We calculated the minimum optical phonon frequency, maximum zone-centre phonon frequency without LO shift, density and volume per atom of 9 crystals of space group P-4m2 with PBEsol as implemented in VASP 6.6.1, and the values are collected in the table.

| crystal | min. optical phonon at Γ (cm⁻¹) | max. phonon at Γ, no LO shift (cm⁻¹) | density (g/cm³) | volume per atom (Å³) |
|---|---|---|---|---|
| ZnHgO2 | 23.4 | 478 | 8.60 | 14.4 |
| Ga4As3P | 67.9 | 348 | 5.04 | 22.0 |
| SnSiO4 | 88.1 | 782 | 5.52 | 10.6 |
| Zr3TiO8 | -174.9 | 673 | 5.78 | 10.8 |
| LaNbO4 | -229.5 | 633 | 6.64 | 12.3 |
| AlInSbAs | 39.6 | 330 | 4.92 | 28.5 |
| MgZn3Se4 | 56.8 | 329 | 4.78 | 23.3 |
| TaW7 | 101.2 | 265 | 18.83 | 16.2 |
| Ga3AlN4 | 148.2 | 752 | 5.45 | 11.1 |

In most cases, a higher maximum zone-centre phonon frequency without LO shift was accompanied by a smaller volume per atom. Compared with TaW7, AlInSbAs had a higher maximum zone-centre phonon frequency without LO shift (330 cm⁻¹ against 265 cm⁻¹) but a larger volume per atom (28.5 Å³ against 16.2 Å³), contrary to the trend.

The volume per atom ranged from 10.6 Å³ for SnSiO4 to 28.5 Å³ for AlInSbAs. A mean volume per atom of 12.0 Å³ was found for the 4 crystals that contain oxygen, against 20.2 Å³ for the others. Imaginary frequencies were given as negative entries in the phonon table, and they showed that the structure was not stable as modelled.